# Calculated mean nearest-neighbour distance and minimum optical phonon frequency of crystals that contain nitrogen

The mean nearest-neighbour distance and minimum optical phonon frequency listed here for 8 crystals that contain nitrogen are calculated values (HSE06+D3(BJ), the unnamed code).

| crystal | mean nearest-neighbour distance (Å) | min. optical phonon at Γ (cm⁻¹) |
|---|---|---|
| H4C4NO (C2/c) | 1.1136 | 58.9 |
| H5C5N3O (P-1) | 1.1420 | 55.9 |
| H4C9N2O (C2/m) | 1.1975 | 46.9 |
| CuH12C4N20F2 (P4nc) | 1.2022 | 40.0 |
| HgH4C3NF2 (P-1) | 1.4280 | 39.4 |
| H3C8NOF2 (P2_1/c) | 1.2153 | 38.0 |
| C8NCl4 (P-1) | 1.4488 | 28.3 |
| H3C8N2O2 (P2_1) | 1.1991 | 23.2 |

The highest minimum optical phonon frequency belongs to H4C4NO, at 58.9 cm⁻¹, and the lowest minimum optical phonon frequency to H3C8N2O2, at 23.2 cm⁻¹. A higher minimum optical phonon frequency generally goes with a smaller mean nearest-neighbour distance here, though not in every case. Not every pair fits. Although the minimum optical phonon frequency of HgH4C3NF2 is higher than that of H3C8N2O2 (39.4 cm⁻¹, 23.2 cm⁻¹), its mean nearest-neighbour distance, 1.4280 Å, is larger than the 1.1991 Å of H3C8N2O2.